For 10 crystals that contain fluorine, birefringence, bulk modulus and refractive index were calculated with PBE, using the unnamed code. The table gives the results.

| crystal | structure | birefringence, extraordinary less ordinary index | bulk modulus (GPa) | long-wavelength refractive index |
|---|---|---|---|---|
| CdF2 | fluorite | 0.0000 | 93.5 | 1.69 |
| SrCa2F6 | I4/mmm | 0.0020 | 72.6 | 1.50 |
| Pb2BrClF2 | P4mm | -0.1930 | 33.2 | 2.18 |
| Ca3PbF8 | P4/mmm | -0.0188 | 73.8 | 1.60 |
| KTlSnF6 | P3m1 | -0.0256 | 22.4 | 1.57 |
| RbF | rock salt | 0.0000 | 24.7 | 1.44 |
| CsF | rock salt | 0.0000 | 20.8 | 1.51 |
| RbGaF4 | I-4m2 | 0.0036 | 15.1 | 1.39 |
| PbF2 | fluorite | 0.0000 | 66.5 | 1.81 |
| KF | rock salt | 0.0000 | 29.0 | 1.40 |

0.0036 for RbGaF4 is the highest birefringence listed. The lowest is -0.1930, for Pb2BrClF2. Refractive index and birefringence tend to move in opposite directions. A higher refractive index usually comes with a lower birefringence. PbF2 and KTlSnF6 go against this. PbF2 has the higher refractive index (1.81 against 1.57), yet its birefringence is higher: 0.0000 against -0.0256. Averaged over the 3 crystals that contain lead, the birefringence comes to -0.0706. Over the others it comes to -0.0029.